Calculated values of band gap and mean nearest-neighbour distance for 8 crystals that contain sulfur are collected in the table. The calculations used WC in Quantum ESPRESSO. Mean atomic masses are taken from the formula and are not results of the calculations.

| crystal | structure | mean atomic mass (u) | band gap (eV) | mean nearest-neighbour distance (Å) |
|---|---|---|---|---|
| Pb2TeS | P4/mmm | 144 | 0.0 | 3.1045 |
| La3TeS2 | I4/mmm | 101 | 0.0 | 2.9176 |
| Ba2S3 | I4_1md | 74 | 1.4 | 2.6765 |
| NaSbS2 | C2/m | 52 | 0.2 | 2.6052 |
| Cd6TeSe3S2 | P3m1 | 92 | 0.0 | 2.5915 |
| SnS2 | I-42d | 61 | 1.7 | 2.4147 |
| SnSO | P2_13 | 56 | 0.2 | 2.2992 |
| CuCSN | P6_3mc | 30 | 1.9 | 1.4706 |

A mean band gap of 0.0 eV belongs to the 3 crystals that contain tellurium. For the remaining crystals it is 1.1 eV. In most cases, the mean atomic mass is lower where the band gap is larger. Compare SnS2 with NaSbS2: SnS2 has the larger band gap, 1.7 eV against 0.2 eV, and still its mean atomic mass (61 u) is higher than that of NaSbS2 (52 u). Band gaps calculated with WC are usually smaller than measured ones.